## Calculated transverse speed of sound, elastic constant C11 and lattice parameter c of crystals of space group P4/mbm

The table below lists the transverse speed of sound, elastic constant C11 and lattice parameter c of 10 crystals of space group P4/mbm, all calculated with PBEsol in VASP 6.6.1.

```
crystal   transverse speed of sound (km/s)  C11 (GPa)  c (Å)
Cs2IF                                 1.19       19.4   4.15
LiTaO3                                3.93      255.3   3.92
Ti2PdSi2                              4.18      306.3   3.75
Ga2Mo3                                3.24      313.2   3.32
Ta3Ga2                                2.93      352.0   3.47
Ti2WSi2                               4.04      386.9   3.42
Ti2IrSi2                              3.96      393.3   3.87
LaB2C2                                4.74      438.1   3.91
YB2C2                                 5.44      537.6   3.51
ScB2C2                                5.91      576.0   3.21
```

On the whole, the elastic constant C11 and the transverse speed of sound go up together: a higher elastic constant C11 tends to come with a higher transverse speed of sound. Ta3Ga2 and LiTaO3 go the other way. Although the elastic constant C11 of Ta3Ga2 (352.0 GPa) is higher than that of LiTaO3 (255.3 GPa), the transverse speed of sound of Ta3Ga2 (2.93 km/s) is lower than that of LiTaO3 (3.93 km/s). Ti2IrSi2 and Ti2PdSi2 are a further case. With an elastic constant C11 of 393.3 GPa against 306.3 GPa, Ti2IrSi2 has the higher elastic constant C11, and still its transverse speed of sound is lower: 3.96 km/s for Ti2IrSi2, 4.18 km/s for Ti2PdSi2.